Computed minimum direct gap and formation energy for crystals of space group C2/m

The minimum direct gap and formation energy of 6 crystals of space group C2/m were computed with PBEsol in GPAW 26.7.0. The table collects the results. The mean atomic mass needs no calculation. It follows from the formula.

```
crystal     mean atomic mass (u)  minimum direct gap (eV)  formation energy (eV/atom)
Pb4Te2SeS                    149                    0.386                     −0.4411
NaCo2AgO4                     39                    0.438                     −0.9714
TaInN2O                       68                    0.671                     −0.9626
Ba2LaAg5S6                    82                    1.415                     −1.0950
CaCdF4                        38                    4.437                     −3.0455
Na5Br2Cl3                     38                    4.496                     −1.7826
```

The minimum direct gap ranges from 0.386 eV for Pb4Te2SeS to 4.496 eV for Na5Br2Cl3. In general, a larger minimum direct gap goes with a lower formation energy, with some exceptions. TaInN2O and NaCo2AgO4 go against this tendency. The minimum direct gap of TaInN2O is larger (0.671 eV against 0.438 eV), yet its formation energy is higher (−0.9626 eV/atom against −0.9714 eV/atom). CaCdF4 and Na5Br2Cl3 are close in minimum direct gap (4.437 eV, 4.496 eV) but not in formation energy (−3.0455 eV/atom, −1.7826 eV/atom).